We run PBE0 calculations in VASP on 10 crystals that contain oxygen and collect their band gap and net spin moment per atom in the table below. The geometry comes from another method: we relax each crystal structure with PBE before computing anything else. The mean atomic mass in the table doesn't come from the calculations. We get it straight from the formula.

```
crystal	structure	band gap (eV)	mean atomic mass (u)	net moment per atom (μB)
Gd2O3	P-3m1	6.2	72	2.800
Ba2GdSbO6	Fm-3m	5.9	65	0.700
BiFeO3	R3c	4.0	63	0.000
AlFeBi2O6	R3	3.9	60	0.500
BaNbCrPbO6	F-43m	4.1	59	0.300
SrNbCrPbO6	F-43m	4.0	54	0.300
CaNbCrPbO6	F-43m	3.9	49	0.300
VMn2BiO7	Cm	2.8	44	0.727
LaYCr2O6	R3	5.2	43	0.000
ZnCr2O4	spinel	4.9	33	0.857
```

Band gap goes up and down with no clear relation to net spin moment per atom in these crystals.